# Computed formation energy and maximum atomic spin moment: crystals that contain iridium

The formation energy and maximum atomic spin moment shown here for 12 crystals that contain iridium are calculated values. VASP 6.6.1 was used, with PBE as the method.

| crystal | formation energy (eV/atom) | max. spin moment of an atom (μB) |
|---|---|---|
| Ni3Cu3Ir2 (P2/c) | 0.074 | 0.46 |
| Co2Ir (P3m1) | 0.043 | 1.72 |
| NiIr (Pmmm) | 0.035 | 0.27 |
| VIrSb (Pbca) | -0.046 | 0.00 |
| FeNi4Ir2Ge (P4/mmm) | -0.119 | 2.86 |
| Mn5Pd11Ir4B (P4/mmm) | -0.124 | 3.93 |
| Mn2ZnIr5P2 (Pbam) | -0.219 | 3.87 |
| MnCrIr2B2 (Amm2) | -0.311 | 3.52 |
| Ta3Ni2Ir (Pmma) | -0.313 | 0.00 |
| Na4IrRuO6 (C2) | -1.282 | 1.53 |
| Li2IrMoO6 (R-3) | -1.637 | 0.57 |
| K6CrIrF12 (R-3m) | -2.526 | 2.81 |

For MnCrIr2B2 and Ta3Ni2Ir, almost equal values of formation energy are found, -0.311 eV/atom and -0.313 eV/atom, while the maximum atomic spin moment differs clearly: 3.52 μB against 0.00 μB. When the formation energy and the maximum atomic spin moment are compared across the table, no consistent relation is found.

It should be kept in mind that some of these crystals exist only on paper. Calculations of this kind do not establish whether they can be made.